## Computed volume per atom, band gap and maximum zone-centre phonon frequency without LO shift of selected crystals that contain potassium

For 10 crystals that contain potassium, we calculated the volume per atom, band gap and maximum zone-centre phonon frequency without LO shift with PBEsol, using VASP, and collect the results in the following table.

```
crystal    structure  volume per atom (Å³)  band gap (eV)  max. phonon at Γ, no LO shift (cm⁻¹)
KGaIn2         F-43m                25.671          0.000                                   169
K2Hg2SbP       P-6m2                30.836          0.000                                   180
K2Be2BiAs      P-6m2                25.628          0.205                                   559
KHgO            C2/m                24.783          0.908                                   386
K5AgSe3        P-62m                35.678          1.040                                   173
K3Cr2CuO8      P-3m1                14.327          1.154                                   973
CsK2P        Heusler                32.588          1.234                                   124
K2Na2I2O      I4/mmm                30.365          1.406                                   385
K2PtCl4       P4/mmm                28.522          1.821                                   335
KBe2BO3F2        R32                11.847          6.164                                  1298
```

The volume per atom is largest for K5AgSe3 (35.678 Å³) and smallest for KBe2BO3F2 (11.847 Å³). Looking down the table, one sees that the volume per atom mostly runs opposite to the maximum zone-centre phonon frequency without LO shift: crystals with a higher maximum zone-centre phonon frequency without LO shift usually have a smaller volume per atom.

The trend does not hold for K2Hg2SbP and KGaIn2. Although K2Hg2SbP has the higher maximum zone-centre phonon frequency without LO shift of the two (180 cm⁻¹ against 169 cm⁻¹), its volume per atom is larger than that of KGaIn2 (30.836 Å³ against 25.671 Å³). The 4 crystals that contain oxygen have a mean volume per atom of 20.331 Å³, compared with 29.820 Å³ for the remaining crystals.